# Point defects in crystals that contain tantalum: distance to the site's neighbours and change in volume per atom

This table holds calculated distance to the site's neighbours and change in volume per atom for 10 point defects in crystals that contain tantalum. The method was PET-OMAD-S, and the program UPET 0.3.1.

```json
[
  {"crystal": "TaNb4N5", "crystal structure": "Amm2", "defect": "25% Zr", "mean distance to neighbours (Å)": 2.29, "change in volume (%)": 2.34},
  {"crystal": "ZrTa4C5", "crystal structure": "R-3m", "defect": "Hf-doped, cell of 40 atoms", "mean distance to neighbours (Å)": 2.29, "change in volume (%)": -0.18},
  {"crystal": "TaNbAl6", "crystal structure": "C2/m", "defect": "Zn-doped, cell of 24 atoms", "mean distance to neighbours (Å)": 2.80, "change in volume (%)": -0.17},
  {"crystal": "TaNbN2", "crystal structure": "Pmm2", "defect": "12.5% O", "mean distance to neighbours (Å)": 2.25, "change in volume (%)": 0.34},
  {"crystal": "TiTa2Si3Ge3", "crystal structure": "C2", "defect": "16.7% Hf", "mean distance to neighbours (Å)": 2.76, "change in volume (%)": 1.07},
  {"crystal": "Ta4As3P", "crystal structure": "C2", "defect": "Si-doped, cell of 32 atoms", "mean distance to neighbours (Å)": 2.57, "change in volume (%)": -0.18},
  {"crystal": "TaN", "crystal structure": "WC type", "defect": "Zr-doped, cell of 36 atoms", "mean distance to neighbours (Å)": 2.26, "change in volume (%)": 0.65},
  {"crystal": "LiTa2AgO6", "crystal structure": "R3", "defect": "Mg-doped, cell of 40 atoms", "mean distance to neighbours (Å)": 2.15, "change in volume (%)": 0.08},
  {"crystal": "TiTaSi2", "crystal structure": "P-6m2", "defect": "Ga-doped, cell of 36 atoms", "mean distance to neighbours (Å)": 2.80, "change in volume (%)": 0.40},
  {"crystal": "TaNO", "crystal structure": "P2_1/c", "defect": "12.5% P", "mean distance to neighbours (Å)": 2.35, "change in volume (%)": 5.10}
]
```

No clear connection between the change in volume per atom and the distance to the site's neighbours is apparent in these data. The 4 crystals that contain nitrogen have a mean distance to the site's neighbours of 2.29 Å. The others have a mean of 2.56 Å.